Calculated densities of states near the Fermi level: crystals of space group Pm

The table below collects the densities of states near the Fermi level for 13 crystals of space group Pm, computed with LDA in VASP 6.6.1. These calculations start from structures relaxed earlier with another method, namely PBE+D3(BJ). As for the mean atomic mass, that's read straight off the formula rather than computed.

| crystal | DOS within 0.2 eV of the Fermi level (states/eV per atom) | mean atomic mass (u) |
|---|---|---|
| GaAsSe2S2 | 0.512 | 61.1 |
| GaAgSeS | 0.363 | 72.2 |
| SiSnTe2S2 | 0.375 | 77.7 |
| VAlTe2Se2 | 0.594 | 81.8 |
| ZrVAs2Cl2 | 0.655 | 60.5 |
| VGaSe2S2 | 0.515 | 57.1 |
| Nb2SeS3 | 0.828 | 60.2 |
| ZrVSe2S2 | 0.616 | 60.7 |
| TaMoS4 | 0.452 | 67.5 |
| ReMoS4 | 0.459 | 68.4 |
| ZrSnSe2S2 | 0.197 | 72.0 |
| ZrHfTe2Se2 | 0.235 | 113.8 |
| TaSnSe2S2 | 0.418 | 87.0 |

There's a trend here: go to a higher density of states near the Fermi level and the mean atomic mass tends to be lower. One exception is VAlTe2Se2 against TaMoS4: VAlTe2Se2 has the higher density of states near the Fermi level (0.594 states/eV per atom against 0.452 states/eV per atom), yet its mean atomic mass is higher, 81.8 u against 67.5 u. Nothing in the table has a density of states near the Fermi level above that of Nb2SeS3, 0.828 states/eV per atom, or below that of ZrSnSe2S2, 0.197 states/eV per atom. Averaging the density of states near the Fermi level over the 3 crystals that contain tin gives 0.330 states/eV per atom. Over the others it gives 0.523 states/eV per atom.